The volume per atom, maximum zone-centre phonon frequency without LO shift and minimum optical phonon frequency shown below for 9 crystals that contain lutetium were calculated with PET-MAD-S 1.6, with every run done in UPET 0.3.1.

| crystal | structure | volume per atom (Å³) | max. phonon at Γ, no LO shift (cm⁻¹) | min. optical phonon at Γ (cm⁻¹) |
|---|---|---|---|---|
| LuTa4AgO12 | P-1 | 13.5 | 850.92 | 55.8 |
| LuSbN2F2 | P-4m2 | 12.7 | 604.75 | 93.3 |
| Lu2O3 | Ia-3 | 13.8 | 593.74 | 76.6 |
| LuRuB | P-62m | 14.0 | 472.52 | 50.0 |
| Lu3AlC | Pm-3m | 20.7 | 438.24 | 90.9 |
| Lu3TlC | Pm-3m | 21.4 | 425.87 | 80.1 |
| LuZrNbAl | Pmm2 | 21.0 | 264.82 | 61.1 |
| NaLuSe2 | R-3m | 24.4 | 193.65 | 112.9 |
| CsLuTeSe | Pmm2 | 45.9 | 174.98 | 25.2 |

In this set, a larger volume per atom generally comes with a lower maximum zone-centre phonon frequency without LO shift, although the relation is not strict. LuTa4AgO12 goes against the trend when set beside LuSbN2F2. Its volume per atom is larger, 13.5 Å³ against 12.7 Å³, while its maximum zone-centre phonon frequency without LO shift is higher, 850.92 cm⁻¹ against 604.75 cm⁻¹.